# Computed refractive index at 589 nm and median optical transition energy of selected crystals that contain oxygen

Listed below are the calculated refractive index at 589 nm and median optical transition energy of 16 crystals that contain oxygen. The calculations were done with HSE06+BSE in VASP 6.6.1. Before these calculations, the structures were relaxed with a different method, HSE06. No calculation is needed for the mean atomic mass, which follows from the formula.

| crystal | structure | refractive index at 589 nm | mean atomic mass (u) | median optical transition energy (eV) |
|---|---|---|---|---|
| MgO | rock salt | 1.80 | 20.15 | 10.4 |
| CaTiO3 | cubic perovskite | 2.51 | 27.19 | 6.0 |
| Mg4SeO3 | Pm-3m | 2.10 | 28.02 | 7.6 |
| LiNbO3 | P4mm | 2.19 | 29.57 | 7.3 |
| SrCaTi2O6 | P4/mmm | 2.50 | 31.94 | 6.0 |
| NaNbO3 | P4mm | 2.36 | 32.78 | 6.1 |
| TiGeO3 | cubic perovskite | 3.18 | 33.70 | 4.9 |
| SrTiO3 | cubic perovskite | 2.54 | 36.70 | 5.9 |
| ZrGeO3 | cubic perovskite | 3.08 | 42.37 | 4.7 |
| K2TaNbO6 | R3m | 2.36 | 44.80 | 6.4 |
| GeSnO3 | cubic perovskite | 2.80 | 47.87 | 4.8 |
| TeO2 | P4_12_12 | 2.52 | 53.20 | 5.8 |
| KTaO3 | cubic perovskite | 2.43 | 53.61 | 6.2 |
| PbTiO3 | P4mm | 2.57 | 60.61 | 6.4 |
| Ba3SnO4 | Amm2 | 2.50 | 74.34 | 6.2 |
| Ba3PbO4 | Amm2 | 2.46 | 85.40 | 6.1 |

The highest refractive index at 589 nm in the table belongs to TiGeO3, with 3.18, and the lowest refractive index at 589 nm to MgO, with 1.80. Looking down the table, one sees that the median optical transition energy mostly runs opposite to the refractive index at 589 nm: crystals with a higher refractive index at 589 nm usually have a lower median optical transition energy. The trend does not hold for PbTiO3 and SrCaTi2O6. Although PbTiO3 has the higher refractive index at 589 nm of the two (2.57 against 2.50), its median optical transition energy is higher than that of SrCaTi2O6 (6.4 eV against 6.0 eV). For the 3 crystals that contain germanium, the mean refractive index at 589 nm comes to 3.02. The other crystals give a mean of 2.37.